**Table of degree of spin polarisation near the Fermi level, density of states near the Fermi level and maximum atomic spin moment for crystals of four elements**

I calculated the degree of spin polarisation near the Fermi level, density of states near the Fermi level and maximum atomic spin moment of 6 crystals of four elements with optB88-vdW, using SIESTA 5.4.2, and the table lists the results. The structures used here had been relaxed beforehand with PBE, not with the method of the calculations themselves. The column of mean atomic mass needs no calculation, since the formula fixes it.

```json
[
  {"crystal": "KTi2FeO6 (P4/mmm)", "degree of spin polarisation (%)": 93.31, "DOS within 0.2 eV of the Fermi level (states/eV per atom)": 0.18, "mean atomic mass (u)": 28.67, "max. spin moment of an atom (μB)": 3.84},
  {"crystal": "Ba2ZrRuO6 (Fm-3m)", "degree of spin polarisation (%)": 92.44, "DOS within 0.2 eV of the Fermi level (states/eV per atom)": 0.28, "mean atomic mass (u)": 56.29, "max. spin moment of an atom (μB)": 1.33},
  {"crystal": "ZrRuPb2O6 (I4/m)", "degree of spin polarisation (%)": 88.66, "DOS within 0.2 eV of the Fermi level (states/eV per atom)": 0.31, "mean atomic mass (u)": 70.27, "max. spin moment of an atom (μB)": 1.32},
  {"crystal": "Sc2CoRuO6 (C2/m)", "degree of spin polarisation (%)": 90.38, "DOS within 0.2 eV of the Fermi level (states/eV per atom)": 0.42, "mean atomic mass (u)": 34.59, "max. spin moment of an atom (μB)": 1.35},
  {"crystal": "Mn3CoNiPd (P4mm)", "degree of spin polarisation (%)": 4.72, "DOS within 0.2 eV of the Fermi level (states/eV per atom)": 0.53, "mean atomic mass (u)": 64.81, "max. spin moment of an atom (μB)": 3.81},
  {"crystal": "Sr2CoIrO6 (I4/m)", "degree of spin polarisation (%)": 39.11, "DOS within 0.2 eV of the Fermi level (states/eV per atom)": 0.56, "mean atomic mass (u)": 52.24, "max. spin moment of an atom (μB)": 2.73}
]
```

Where one crystal has a higher degree of spin polarisation near the Fermi level than another, its density of states near the Fermi level is usually lower. Sc2CoRuO6 has a higher degree of spin polarisation near the Fermi level than ZrRuPb2O6 (90.38 % against 88.66 %), yet its density of states near the Fermi level is higher: 0.42 states/eV per atom against 0.31 states/eV per atom. The 3 crystals that contain cobalt have a mean density of states near the Fermi level of 0.50 states/eV per atom. The others average 0.26 states/eV per atom.